Below are PET-MAD-S 1.6 values of maximum zone-centre phonon frequency without LO shift, longitudinal speed of sound and Young's modulus for 16 crystals of three elements, obtained with UPET 0.3.1. The mean atomic mass requires no calculation beyond the formula.

\begin{tabular}{lrrrr}
\hline
crystal & max. phonon at Γ, no LO shift (cm⁻¹) & mean atomic mass (u) & longitudinal speed of sound (km/s) & Young's modulus (GPa) \\
\hline
SrCaH4 (Pmc2\_1) & 1140.96 & 21.96 & 5.6 & 77.0 \\
BeInN (P2\_1/c) & 1065.90 & 45.95 & 4.7 & 107.1 \\
KBeN (Cmce) & 927.83 & 20.71 & 7.0 & 115.7 \\
Hf3Si3N8 (R-3m) & 879.26 & 52.27 & 7.6 & 394.9 \\
Ga3BiN4 (Pm) & 697.45 & 59.27 & 5.0 & 89.7 \\
Hf2Ta3C5 (C2/m) & 613.12 & 95.99 & 5.7 & 370.8 \\
HfTa2N3 (P-3m1) & 557.31 & 97.07 & 5.1 & 264.5 \\
TiCu4Ir (F-43m) & 391.05 & 82.38 & 5.2 & 227.9 \\
TaRuP2 (Pmm2) & 382.43 & 85.99 & 5.8 & 241.1 \\
Zn5Te4S (R3m) & 304.19 & 86.94 & 4.0 & 65.7 \\
Ni3Sn2Te2 (R-3m) & 280.52 & 95.53 & 3.5 & 68.4 \\
TiV3Rh12 (Im-3m) & 255.47 & 89.73 & 6.1 & 341.4 \\
Ga3In2Sb5 (Imm2) & 210.61 & 104.76 & 3.7 & 63.2 \\
YPdBi (half-Heusler) & 157.17 & 134.77 & 3.9 & 96.9 \\
CsLaTe2 (R-3m) & 122.83 & 131.75 & 2.9 & 36.3 \\
Pb6Te5Se (P2/m) & 114.18 & 163.35 & 2.9 & 52.5 \\
\hline
\end{tabular}

For Ga3BiN4 and HfTa2N3, the longitudinal speeds of sound are close (5.0 km/s, 5.1 km/s), the Young's moduli distinctly apart (89.7 GPa, 264.5 GPa). Where the longitudinal speed of sound is higher, the Young's modulus is usually higher too. The trend does not hold for SrCaH4 and BeInN: with a higher longitudinal speed of sound (5.6 km/s against 4.7 km/s), SrCaH4 has a lower Young's modulus (77.0 GPa against 107.1 GPa). Likewise, the higher longitudinal speed of sound of KBeN relative to Hf2Ta3C5 (7.0 km/s vs. 5.7 km/s) coincides with a lower Young's modulus (115.7 GPa vs. 370.8 GPa). Averaged over the 4 crystals that contain tellurium, the longitudinal speed of sound is 3.3 km/s. The remaining crystals average 5.5 km/s.